### Results for crystals that contain arsenic: volume per atom and density

For 17 crystals that contain arsenic, the volume per atom and density were calculated with PBE. The calculations were performed with VASP 6.6.1, and the results are collected in the table. The column for the mean atomic mass contains no calculated results, since this quantity is determined by the formula.

| crystal | structure | volume per atom (Å³) | density (g/cm³) | mean atomic mass (u) |
|---|---|---|---|---|
| B3AsN2 | P3m1 | 8.40 | 4.5 | 22.56 |
| AlB2As3 | Cmmm | 16.13 | 4.7 | 45.56 |
| AsF | wurtzite | 16.64 | 4.7 | 46.96 |
| BAs | P4_32_12 | 16.78 | 4.2 | 42.87 |
| Nb2As | antifluorite | 19.08 | 7.6 | 86.91 |
| As2O | Immm | 19.17 | 4.8 | 55.28 |
| GaAs2 | R-3m | 20.95 | 5.8 | 73.19 |
| Ga4AsP3 | P1 | 21.57 | 4.3 | 55.84 |
| Ga3AlAs4 | Cm | 23.69 | 4.7 | 66.98 |
| AlGa2As3 | P3m1 | 23.70 | 4.6 | 65.20 |
| Ga3InAsP | P4/mmm | 24.50 | 4.9 | 71.65 |
| In3As | P4/mmm | 26.24 | 6.6 | 104.85 |
| AlIn2As3 | P6_3mc | 27.45 | 4.9 | 80.23 |
| GaIn2As3 | Imm2 | 27.66 | 5.2 | 87.35 |
| PbAs2 | P2/m | 28.15 | 7.0 | 119.01 |
| Sb3As2 | R-3c | 29.03 | 5.9 | 103.02 |
| Sc2InSbAs2 | P6/mmm | 41.31 | 3.2 | 79.39 |

The highest density in the table is found for Nb2As, at 7.6 g/cm³, and the lowest for Sc2InSbAs2, at 3.2 g/cm³. Where the mean atomic mass is higher, the density is mostly higher too. One deviation from the trend is found when Sc2InSbAs2 is compared with AlB2As3: with a higher mean atomic mass (79.39 u against 45.56 u), Sc2InSbAs2 nevertheless has a density that is lower (3.2 g/cm³ against 4.7 g/cm³). Although the atoms of Sc2InSbAs2 are heavier, Sc2InSbAs2 is the less dense of the two, because they take up more room (41.31 Å³ per atom against 16.13 Å³ for AlB2As3). Nb2As and GaIn2As3 have nearly the same mean atomic mass (86.91 u and 87.35 u), but their densities differ clearly (7.6 g/cm³ and 5.2 g/cm³).

Calculations with PBE typically give slightly too large volumes and, as a consequence, slightly too low densities.